A table of point defects in crystals that contain silicon with their change in volume per atom, distance to the site's neighbours and maximum gap near the Fermi level

The table below listed the change in volume per atom, distance to the site's neighbours and maximum gap near the Fermi level of 11 point defects in crystals that contain silicon, all calculated with HISS in the unnamed code.

| crystal | crystal structure | defect | change in volume (%) | mean distance to neighbours (Å) | max. gap near the Fermi level (eV) |
|---|---|---|---|---|---|
| CdSiP2 | I-42d | 25% Zn | -2.5 | 2.43 | 2.3 |
| In2Si2O7 | C2/m | Ge-doped, cell of 33 atoms | -1.0 | 2.10 | 3.1 |
| BaSi2 | Pnma | Mg-doped, cell of 24 atoms | 0.8 | 2.67 | 0.9 |
| Si3N4 | P6_3/m | Mn-doped, cell of 42 atoms | 1.0 | 1.82 | 2.4 |
| Si | Cmcm | Mo-doped, cell of 36 atoms | 1.3 | 2.46 | 1.0 |
| BeAg2SiS4 | I-4 | Sn-doped, cell of 40 atoms | 2.1 | 2.37 | 3.6 |
| CuAgHgSiSe4 | I-4 | Bi-doped, cell of 32 atoms | 2.1 | 2.83 | 0.5 |
| SiC | P6_3mc | Re-doped, cell of 32 atoms | 2.3 | 1.99 | 0.9 |
| HfSiO4 | I4_1/amd | W-doped, cell of 48 atoms | 2.3 | 1.86 | 3.6 |
| SiO2 | rutile | 12.5% Se | 5.7 | 1.94 | 4.8 |
| WSi2 | P6_222 | 16.7% Sn | 7.7 | 2.70 | 0.3 |

The largest change in volume per atom in the table belonged to WSi2 with 16.7% Sn, at 7.7 %, while CdSiP2 with 25% Zn had the smallest change in volume per atom, at -2.5 %. Sorting the crystals by change in volume per atom left their distance to the site's neighbours values in no recognisable order.